Below, the table shows the volume per atom and formation energy of 10 crystals of space group P4/mmm, as we calculate them with PBE in Quantum ESPRESSO.

```
crystal     volume per atom (Å³)  formation energy (eV/atom)
FeCo2Ni                    11.08                       -0.03
Ba2TiTaO6                  13.62                       -3.01
NbPb2BiO6                  15.61                       -1.44
AgBiSe2                    25.43                       -0.17
Ba2ZrTaO6                  14.58                       -3.07
Sr2HfNbO6                  13.82                       -3.07
Ni4CuAgSn2                 14.12                       -0.07
SrTi2PbO6                  12.35                       -2.70
SnPb3S4                    26.61                       -0.52
Sr3HfTi2O9                 12.96                       -3.20
```

The volume per atom does not follow the formation energy in any clear way here. For the volume per atom, we find a mean of 13.82 Å³ among the 6 crystals that contain oxygen and a mean of 19.31 Å³ among the others. SnPb3S4 has the largest volume per atom in the table (26.61 Å³), and FeCo2Ni has the smallest volume per atom (11.08 Å³).